For 13 crystals that contain titanium, we calculated the formation energy and mean nearest-neighbour distance with PBEsol, using VASP 6.6.1. The results are collected in the table that follows.

```json
[
  {"crystal": "TiCuSb (P6_3/mmc)", "formation energy (eV/atom)": -0.2168, "mean nearest-neighbour distance (Å)": 2.67},
  {"crystal": "Ti3CN2 (I4/mmm)", "formation energy (eV/atom)": -1.6355, "mean nearest-neighbour distance (Å)": 2.11},
  {"crystal": "Ti2TaNbRu4 (P4/mmm)", "formation energy (eV/atom)": -0.4951, "mean nearest-neighbour distance (Å)": 2.68},
  {"crystal": "TiTa2MoSi4 (Pmm2)", "formation energy (eV/atom)": -0.3926, "mean nearest-neighbour distance (Å)": 2.59},
  {"crystal": "Zr2Hf3Ti2Si5 (C2)", "formation energy (eV/atom)": -0.4800, "mean nearest-neighbour distance (Å)": 2.72},
  {"crystal": "HfTiW2O10 (Pmm2)", "formation energy (eV/atom)": -2.6002, "mean nearest-neighbour distance (Å)": 1.88},
  {"crystal": "Mg4HfTiO8 (P222_1)", "formation energy (eV/atom)": -3.0683, "mean nearest-neighbour distance (Å)": 1.97},
  {"crystal": "HfTi2Pb3O9 (Cm)", "formation energy (eV/atom)": -2.4918, "mean nearest-neighbour distance (Å)": 2.02},
  {"crystal": "Ti3Nb2WN6 (Cmmm)", "formation energy (eV/atom)": -1.3899, "mean nearest-neighbour distance (Å)": 2.14},
  {"crystal": "HfTiNb2Si8 (Imm2)", "formation energy (eV/atom)": -0.5714, "mean nearest-neighbour distance (Å)": 2.51},
  {"crystal": "KTi2BiO6 (I-42m)", "formation energy (eV/atom)": -2.4978, "mean nearest-neighbour distance (Å)": 2.08},
  {"crystal": "Hf4TiN5 (I4/mmm)", "formation energy (eV/atom)": -1.9601, "mean nearest-neighbour distance (Å)": 2.19},
  {"crystal": "TiTaC2 (P-4m2)", "formation energy (eV/atom)": -0.1442, "mean nearest-neighbour distance (Å)": 2.05}
]
```

Of all the crystals in the table, TiTaC2 has the highest formation energy, at -0.1442 eV/atom, and Mg4HfTiO8 has the lowest, at -3.0683 eV/atom. The mean nearest-neighbour distance and the formation energy are broadly linked, in that crystals with a larger mean nearest-neighbour distance mostly show a higher formation energy.

One exception is HfTiNb2Si8. Its mean nearest-neighbour distance of 2.51 Å is larger than the 2.05 Å of TiTaC2, but its formation energy, at -0.5714 eV/atom, is lower than that of TiTaC2, at -0.1442 eV/atom. Of the crystals in the table, 4 contain oxygen. Their mean formation energy is -2.6645 eV/atom, against -0.8095 eV/atom for the others. The crystals HfTi2Pb3O9 and TiTaC2 have nearly the same mean nearest-neighbour distance, 2.02 Å and 2.05 Å, yet their formation energy differs clearly: -2.4918 eV/atom against -0.1442 eV/atom.